The table lists the density, formation energy and volume per atom of 18 crystals that contain zirconium, as calculated with MACE-MPA-0 in MACE.

| crystal | density (g/cm³) | formation energy (eV/atom) | volume per atom (Å³) |
|---|---|---|---|
| ScZrAg5Hg (Amm2) | 9.4 | -0.110 | 19.3 |
| ZrHfRuPb3O9 (P3m1) | 8.9 | -2.131 | 14.2 |
| ZrNb2MoN4 (Cm) | 8.0 | -0.907 | 11.1 |
| ZrTiTa2O8 (Pmm2) | 8.0 | -2.944 | 10.9 |
| ZrHf2GeSe8 (R3m) | 7.2 | -0.797 | 22.1 |
| Zr3N2 (R-3c) | 6.9 | -1.457 | 14.6 |
| Zr2V3Ni (R-3m) | 6.8 | -0.104 | 16.1 |
| Ba3ZrSn2O9 (Cmmm) | 6.6 | -2.685 | 14.9 |
| ZrSiGe (F222) | 6.2 | -0.520 | 17.1 |
| ZrNiSi2Ge2 (C2) | 6.1 | -0.143 | 15.9 |
| BaZrAl2O6 (P4/mmm) | 5.8 | -2.958 | 10.9 |
| Sr3ZrSn2O9 (Pmm2) | 5.7 | -2.676 | 14.2 |
| Sr2ZrSnO6 (C2/m) | 5.7 | -2.906 | 14.0 |
| Zr4Al2CO (P312) | 5.5 | -1.063 | 16.8 |
| ZrGe2SnO6 (Fm-3m) | 5.4 | -1.653 | 13.8 |
| Sr2ZrTiSe6 (P4/mmm) | 4.8 | -1.360 | 27.3 |
| Mg2ZrGeO6 (R3) | 4.7 | -2.700 | 11.0 |
| Zr2Ti2SeS7 (Cm) | 3.6 | -1.349 | 22.5 |

Crystals with a higher formation energy tend to have a larger volume per atom as well. This does not hold for every pair. ZrNb2MoN4 has a higher formation energy than Ba3ZrSn2O9 (-0.907 eV/atom against -2.685 eV/atom), but a smaller volume per atom (11.1 Å³ against 14.9 Å³). Of all crystals in the table, BaZrAl2O6 has the lowest formation energy (-2.958 eV/atom) and Zr2V3Ni the highest (-0.104 eV/atom).